Crystals that contain barium compared by minimum direct gaps

Calculated values of minimum direct gaps for 11 crystals that contain barium are collected in the table. The calculations used G0W0@PBE in ABINIT 10.8.3. All structures come from an earlier relaxation with PBE, a different method. Mean atomic masses are taken from the formula and are not results of the calculations.

```json
[
  {"crystal": "CsBa2AsCl2", "structure": "P-6m2", "mean atomic mass (u)": 92.2, "minimum direct gap (eV)": 1.777},
  {"crystal": "BaMg2Sb2", "structure": "P-3m1", "mean atomic mass (u)": 85.9, "minimum direct gap (eV)": 2.102},
  {"crystal": "CsBa2PCl2", "structure": "P-6m2", "mean atomic mass (u)": 84.9, "minimum direct gap (eV)": 2.128},
  {"crystal": "BaS", "structure": "rock salt", "mean atomic mass (u)": 84.7, "minimum direct gap (eV)": 3.703},
  {"crystal": "Ba2NF", "structure": "P-3m1", "mean atomic mass (u)": 76.9, "minimum direct gap (eV)": 2.310},
  {"crystal": "BaO", "structure": "P6_3/mmc", "mean atomic mass (u)": 76.7, "minimum direct gap (eV)": 3.275},
  {"crystal": "BaClF", "structure": "P4/nmm", "mean atomic mass (u)": 63.9, "minimum direct gap (eV)": 8.199},
  {"crystal": "BaZrO3", "structure": "cubic perovskite", "mean atomic mass (u)": 55.3, "minimum direct gap (eV)": 4.769},
  {"crystal": "BaTiO3", "structure": "cubic perovskite", "mean atomic mass (u)": 46.6, "minimum direct gap (eV)": 3.090},
  {"crystal": "BaTiO3", "structure": "R3m", "mean atomic mass (u)": 46.6, "minimum direct gap (eV)": 4.742},
  {"crystal": "BaTiO3", "structure": "P4mm", "mean atomic mass (u)": 46.6, "minimum direct gap (eV)": 3.902}
]
```

- At the top of the range, BaClF reaches a minimum direct gap of 8.199 eV. At the bottom stands CsBa2AsCl2 with 1.777 eV.
- Crystals with a higher mean atomic mass mostly have a smaller minimum direct gap, though not without exceptions.
- Against the trend, the minimum direct gap of BaClF (8.199 eV) is larger than that of BaTiO3 (cubic perovskite) (3.090 eV), even though the mean atomic mass of BaClF is higher, 63.9 u against 46.6 u.